**Calculated Young's modulus and entropy at 298 K for crystals that contain osmium**

The values in the table are computed ones: the Young's modulus and entropy at 298 K of 6 crystals that contain osmium, from PBEsol runs in VASP.

| crystal | structure | Young's modulus (GPa) | entropy at 298 K (J/(K·mol of atoms)) |
|---|---|---|---|
| ScOs2 | P6_3/mmc | 188.9 | 35.7 |
| OsO2 | rutile | 258.1 | 17.4 |
| OsAsS | P2_1/c | 305.0 | 23.7 |
| Al2RuOs | P4/mmm | 310.2 | 26.6 |
| OsAs2 | Pnnm | 311.9 | 28.5 |
| OsP2 | Pnnm | 398.9 | 20.5 |

The Young's modulus does not follow the entropy at 298 K in any clear way across these crystals. ScOs2 has the highest entropy at 298 K in the table, at 35.7 J/(K·mol of atoms), and OsO2 has the lowest entropy at 298 K, at 17.4 J/(K·mol of atoms).